Listed here are the transverse speed of sound, Poisson's ratio and band gap of 8 crystals of four elements. All values were obtained from r2SCAN calculations run in the unnamed code.

| crystal | structure | transverse speed of sound (km/s) | Poisson's ratio | band gap (eV) |
|---|---|---|---|---|
| TaWMoN3 | P3m1 | 3.68 | 0.289 | 0.00 |
| Al4NiIr2Ru | Pmmm | 3.52 | 0.258 | 0.00 |
| NbAlWC | P-6m2 | 3.71 | 0.239 | 0.00 |
| CaCoNiSi2 | I-4m2 | 3.79 | 0.252 | 0.00 |
| SiGePb2O8 | Cmm2 | 3.28 | 0.303 | 0.28 |
| GeSnSeS3 | C2/m | 2.63 | 0.239 | 0.47 |
| Ca6Ge2SO | C2/m | 2.89 | 0.289 | 0.93 |
| Ga2In2AsP3 | Cmm2 | 2.96 | 0.262 | 1.04 |

A higher transverse speed of sound mostly goes together with a smaller band gap in this table. Exceptions exist, such as Ga2In2AsP3 compared with GeSnSeS3. The transverse speed of sound of Ga2In2AsP3 (2.96 km/s) is higher than that of GeSnSeS3 (2.63 km/s), but its band gap (1.04 eV) is larger than 0.47 eV.